Calculated degree of spin polarisation near the Fermi level and maximum atomic spin moment of crystals of three elements

Listed below are 8 crystals of three elements together with their degree of spin polarisation near the Fermi level and maximum atomic spin moment. These values were obtained from HSE06 calculations in VASP. The calculations were performed on structures that had been relaxed beforehand with PBEsol.

\begin{tabular}{lrrr}
\hline
crystal & structure & degree of spin polarisation (\%) & max. spin moment of an atom (μB) \\
\hline
SmB5C & P4mm & 6.2 & 5.6 \\
CaMn2Bi2 & P-3m1 & 55.3 & 4.5 \\
MnRu3Ge4 & R3 & 2.1 & 3.9 \\
FeNiPd2 & P2/m & 33.3 & 3.4 \\
FeNiSb & P-62m & 47.9 & 3.1 \\
CaMn2P2 & P-3m1 & 29.4 & 3.1 \\
Co2NiIr & P4/mmm & 41.1 & 2.2 \\
Ti3VS6 & R-3 & 8.1 & 2.1 \\
\hline
\end{tabular}

Within this set of crystals, the degree of spin polarisation near the Fermi level shows no evident dependence on the maximum atomic spin moment. The highest degree of spin polarisation near the Fermi level in the table belongs to CaMn2Bi2 (55.3 %). The lowest belongs to MnRu3Ge4 (2.1 %). The 3 crystals that contain nickel have a mean degree of spin polarisation near the Fermi level of 40.8 %, compared with 20.2 % for the remaining crystals.